## Point defects in crystals that contain indium compared by defect formation energy and outward shift of the neighbours

For 9 point defects in crystals that contain indium, we calculated the defect formation energy and outward shift of the neighbours with MACE-MPA-0 in MACE 0.3.16, and the results are listed in the table.

```
crystal,crystal structure,defect,defect formation energy (eV),mean outward shift of neighbours (Å)
In3SbP2,P3m1,"P-on-Sb antisite, cell of 24 atoms",-0.36,-0.2
LuInAu2,Heusler,"Lu-on-In antisite, cell of 32 atoms",-0.68,-0.1
LiLaIn6,P4/mmm,"In vacancy (next to 8 In and 4 La), cell of 31 atoms",0.85,0.0
LiInO,P4/mmm,"In-on-Li antisite, −1.5% biaxial strain in the (001) plane, cell of 24 atoms",1.66,0.1
Al6InP7,R3m,"In-on-Al antisite (site 4 of 6), cell of 42 atoms",0.92,0.1
ScInN2,R-3m,"In vacancy, +2% biaxial strain in the (0001) plane, cell of 27 atoms",0.96,0.2
Al2Ga2InN5,Cm,"Ga vacancy (site 2 of 2), cell of 29 atoms",7.00,0.2
Ga5InN6,R3,"Ga vacancy (site 2 of 3), cell of 23 atoms",6.88,0.3
GaInN2,P3m1,"Ga vacancy (site 1 of 3), cell of 35 atoms",6.08,0.4
```

Of all the crystals listed, the Ga vacancy in Al2Ga2InN5 has the highest defect formation energy (7.00 eV) and the Lu-on-In antisite in LuInAu2 the lowest (−0.68 eV). You will see that outward shift of the neighbours and defect formation energy tend to rise together: where the outward shift of the neighbours is larger, the defect formation energy is mostly higher as well. A counterexample is the Ga vacancy in GaInN2, which has a larger outward shift of the neighbours than the Ga vacancy in Al2Ga2InN5 (0.4 Å against 0.2 Å) and still a defect formation energy that is lower (6.08 eV against 7.00 eV).

The defect energies assume neutral defects and atoms exchanged with the pure elements.